Table of volume per atom, elastic constant C44 and elastic constant C12 for crystals that contain gold

Using MACE with MACE-MPA-0, we calculated the volume per atom, elastic constant C44 and elastic constant C12 of 14 crystals that contain gold. The table summarises these values. We should keep in mind that the mean atomic mass comes from the formula alone, not from the calculations.

| crystal | volume per atom (Å³) | mean atomic mass (u) | C44 (GPa) | C12 (GPa) |
|---|---|---|---|---|
| Li2NiAuO4 (I-4m2) | 9.860 | 41.7 | 69.01 | 94.2 |
| Zn2AuPd (Heusler) | 15.265 | 108.5 | 59.84 | 122.8 |
| V6AuSi (Pm-3) | 13.695 | 66.3 | 59.65 | 115.5 |
| Fe2Au3 (I4/mmm) | 15.773 | 140.5 | 53.16 | 106.3 |
| Sc3AuRu2 (P4/mmm) | 17.561 | 89.0 | 48.64 | 66.8 |
| InCuAgAu (F-43m) | 17.449 | 120.8 | 36.27 | 104.3 |
| Au8Pt (I4/mmm) | 17.749 | 196.8 | 33.06 | 117.6 |
| Cu3Au3Sn2 (P-6m2) | 17.541 | 127.4 | 28.35 | 83.0 |
| Sr4AuPt3As4 (P6_3/mmc) | 24.289 | 119.4 | 28.29 | 77.9 |
| AgAu2Sn (P-6m2) | 22.662 | 155.1 | 20.15 | 76.7 |
| Li2AuP (P6_3/mmc) | 15.618 | 60.5 | 18.33 | 65.8 |
| In7Au4Sn (P-43m) | 25.109 | 142.5 | 15.77 | 42.2 |
| Sc2AgAuO4 (P-6m2) | 14.286 | 57.3 | 14.06 | 64.2 |
| Cu2Ag3AuSn2 (R3m) | 17.890 | 110.6 | 2.87 | 79.3 |

- Zn2AuPd has the highest elastic constant C12 of the table, 122.8 GPa. At the other end is In7Au4Sn, with 42.2 GPa.
- There is a general tendency for the elastic constant C44 to be higher in crystals whose elastic constant C12 is higher.
- An exception appears with Au8Pt and Li2NiAuO4. The elastic constant C44 of Au8Pt is lower (33.06 GPa, against 69.01 GPa for Li2NiAuO4), even though Au8Pt has the higher elastic constant C12 (117.6 GPa, against 94.2 GPa).
- If we separate out the 4 crystals that contain tin, their elastic constant C12 averages 70.3 GPa. For the rest, the average is 93.5 GPa.

We should keep in mind that these results do not show whether each crystal can be made. Some are known only from calculations.